## Crystals of space group R3m: calculated formation energy, volume per atom and band gap

Using Quantum ESPRESSO with WC, we computed the formation energy, volume per atom and band gap of 12 crystals of space group R3m, and the table reports the results. Unlike the other columns, the mean atomic mass is fixed by the formula and was not calculated.

\begin{tabular}{lrrrr}
\hline
crystal & formation energy (eV/atom) & mean atomic mass (u) & volume per atom (Å³) & band gap (eV) \\
\hline
AgPO3 & -1.19 & 37 & 13.48 & 1.075 \\
AlInBiAs & -0.09 & 106 & 29.91 & 0.000 \\
AgNO3 & -0.25 & 34 & 12.10 & 1.440 \\
TiCrC & -0.40 & 37 & 11.10 & 0.000 \\
NaAgBrF & -1.34 & 57 & 19.11 & 1.135 \\
Hf2GeSn & 0.00 & 137 & 21.89 & 0.000 \\
NaAgBrCl & -1.06 & 62 & 22.88 & 2.080 \\
TiMoC & -0.47 & 52 & 12.49 & 0.000 \\
Si2GeSn & 0.11 & 62 & 23.98 & 0.000 \\
TiSiC2 & -0.11 & 25 & 11.64 & 1.223 \\
NaAgIBr & -0.92 & 84 & 27.29 & 1.804 \\
AgAsO3 & -0.41 & 46 & 13.83 & 0.000 \\
\hline
\end{tabular}

A higher mean atomic mass is mostly accompanied by a larger volume per atom in this set, though not in every case. Compared with Si2GeSn, Hf2GeSn has a higher mean atomic mass (137 u versus 62 u) but a volume per atom that is smaller (21.89 Å³ versus 23.98 Å³), contrary to the general tendency. The volume per atom rises steadily through the series AgNO3 12.10 Å³, AgPO3 13.48 Å³, AgAsO3 13.83 Å³, in which one element moves down its group.